### Crystals of space group R3m: bulk modulus and elastic constant C33

For 17 crystals of space group R3m, the bulk modulus and elastic constant C33 listed here come from calculations with SevenNet-l3i5, carried out in SevenNet. The mean atomic mass does not come from the calculations at all but simply from the composition in the formula.

| crystal | mean atomic mass (u) | bulk modulus (GPa) | C33 (GPa) |
|---|---|---|---|
| HfVCN | 63.9 | 308.99 | 503.9 |
| Ti3Co8Mo | 59.3 | 211.47 | 335.1 |
| SiC | 20.0 | 204.86 | 442.1 |
| TaMoSiC | 79.2 | 192.35 | 360.7 |
| Ti3TaCo8 | 66.3 | 188.51 | 304.5 |
| MgGaInO4 | 39.0 | 143.17 | 218.7 |
| Mg3GaInO6 | 32.1 | 127.58 | 204.1 |
| SrTiO3 | 36.7 | 120.31 | 208.9 |
| Si3Ge7 | 59.3 | 71.29 | 118.5 |
| Ga5AsP4 | 54.7 | 69.07 | 132.0 |
| AlIn4P5 | 64.1 | 63.37 | 120.5 |
| AlGaSbAs | 73.3 | 52.45 | 94.2 |
| HgSiSnO | 90.8 | 51.45 | 88.6 |
| Zn2Hg2TeSe2S | 106.2 | 44.67 | 81.5 |
| Li4Mg2GaAu | 42.9 | 38.66 | 59.0 |
| GeSnTeSe | 99.5 | 33.53 | 34.5 |
| Mg2PI | 51.6 | 25.54 | 33.5 |

Mg2PI has the lowest bulk modulus in the table (25.54 GPa), and HfVCN the highest (308.99 GPa). As a rule, crystals with a higher bulk modulus here also have a higher elastic constant C33, though the pattern is not without exceptions. Not every crystal follows suit. Although Ti3Co8Mo exceeds SiC in bulk modulus, with 211.47 GPa against 204.86 GPa, its elastic constant C33 of 335.1 GPa is lower than that of SiC, which is 442.1 GPa. The 3 crystals in the table that contain carbon have a mean bulk modulus of 235.40 GPa, compared with 88.65 GPa for the rest.